**Numerical experiment: band gaps of crystals that contain aluminium**

MS2 calculations in VASP supplied the band gaps of the 14 crystals that contain aluminium in the following table. Before these calculations, all structures were relaxed with PBEsol. The mean atomic mass is not a calculated result. It follows directly from the chemical formula.

| crystal | band gap (eV) | mean atomic mass (u) |
|---|---|---|
| Ti4Al2CN (P-3m1) | 0.0 | 33.9 |
| AlCuO2 (P3m1) | 0.0 | 30.6 |
| Al2FeCo3 (P-3m1) | 0.0 | 47.8 |
| AlGaAsN (P3m1) | 0.0 | 46.4 |
| AlCuIN (R3m) | 0.0 | 57.9 |
| AlGaIn6As8 (Pm) | 0.2 | 86.6 |
| AlIn2SbAs2 (P3m1) | 0.3 | 88.0 |
| Sc3AlInN5 (I4mm) | 0.7 | 34.7 |
| YAlN2 (I4_1/amd) | 1.3 | 36.0 |
| Al4C3 (R-3m) | 1.5 | 20.6 |
| Al2AsP (P3m1) | 1.7 | 40.0 |
| La2AlBiO6 (I4/m) | 1.8 | 61.0 |
| Sc2AlIn2N5 (Cm) | 2.2 | 41.7 |
| LaAlO3 (cubic perovskite) | 3.7 | 42.8 |

Averaged over the 3 crystals that contain oxygen, the band gap is 1.8 eV, against 0.7 eV for the others. Ordering the crystals by band gap does not bring the mean atomic mass into any recognisable order.